## Comparing point defects in crystals that contain antimony by change in volume per atom and distance to the site's neighbours

None of the numbers below were measured. The change in volume per atom and distance to the site's neighbours of these 14 point defects in crystals that contain antimony were calculated with SevenNet-l3i5 in SevenNet.

| crystal | crystal structure | defect | change in volume (%) | mean distance to neighbours (Å) |
|---|---|---|---|---|
| Pa3Sb4 | I-43d | 16.7% Zr | −2.407 | 3.094 |
| SrPtSb | P-6m2 | 12.5% Sn, +0.75% biaxial strain in the (0001) plane | −0.116 | 2.605 |
| AlGaSbAs | P3m1 | Ti-doped, cell of 36 atoms | 0.055 | 2.602 |
| Al6Sb2As3P | Cm | Se-doped, cell of 36 atoms | 0.160 | 2.603 |
| Zr2CuSb3 | P-4m2 | Sn-doped, cell of 24 atoms | 0.271 | 2.884 |
| Ga4SbP3 | P-43m | Ge-doped, cell of 32 atoms | 0.663 | 2.463 |
| MnNi2Sb | Heusler | 12.5% Li | 1.068 | 2.687 |
| GaAlSb2 | P-4m2 | 12.5% Cd | 1.071 | 2.832 |
| Cs3Sb2Br9 | P-3m1 | Pb-doped, cell of 28 atoms | 1.183 | 3.002 |
| Ga2In2Sb3As | Cm | Cd-doped, cell of 32 atoms | 1.281 | 2.797 |
| GaBSb2 | P3m1 | Si-doped, cell of 72 atoms | 1.292 | 2.609 |
| Ga6SbAs3P2 | P3m1 | Sn-doped, cell of 36 atoms | 1.411 | 2.645 |
| Al3In2SbAs4 | R3m | Te-doped, cell of 30 atoms | 1.466 | 2.749 |
| Ga5Sb3As2 | R3m | 20% Ge | 1.784 | 2.664 |

In this set, the change in volume per atom does not follow the distance to the site's neighbours in any obvious way. Of all the crystals here, Ga5Sb3As2 with 20% Ge has the largest change in volume per atom (1.784 %) and Pa3Sb4 with 16.7% Zr the smallest (−2.407 %).